## Results for films with (001) faces: work function, mean nearest-neighbour distance and surface energy

This table holds calculated work function, mean nearest-neighbour distance and surface energy for 9 films with (001) faces, obtained with LDA in VASP.

| crystal | crystal structure | film | work function (eV) | mean nearest-neighbour distance (Å) | surface energy (J/m²) |
|---|---|---|---|---|---|
| Ti2Ag(001) | I4/mmm | 17.9 Å | 4.28 | 2.7830 | 3.03 |
| WSi2(001) | I4/mmm | 15.6 Å | 4.65 | 2.5549 | 2.85 |
| Zr2Au(001) | I4/mmm | 11.4 Å | 4.21 | 2.9078 | 2.47 |
| NiCu(001) | C2/m | 4.2 Å | 5.02 | 2.3864 | 2.37 |
| ScZr2C3(001) | I4/mmm | 13.8 Å | 4.66 | 2.2759 | 2.01 |
| PdAs2(001) | C2/c | 10.6 Å | 4.99 | 2.4267 | 1.44 |
| Al(001) | fcc | 6.0 Å | 4.49 | 2.8216 | 1.13 |
| PtSn4(001) | Ccce | 12.7 Å | 4.50 | 2.6790 | 0.87 |
| PdSe2(001) | Pa-3 | 12.2 Å | 5.09 | 2.4540 | 0.46 |

At the top of the range in mean nearest-neighbour distance stood Zr2Au(001) with 2.9078 Å, and at the bottom ScZr2C3(001) with 2.2759 Å. Crystals with a larger work function mostly had a smaller mean nearest-neighbour distance. PdSe2(001) and ScZr2C3(001) went against this. PdSe2(001) had the larger work function, 5.09 eV against 4.66 eV, but its mean nearest-neighbour distance, 2.4540 Å, was larger than the 2.2759 Å of ScZr2C3(001).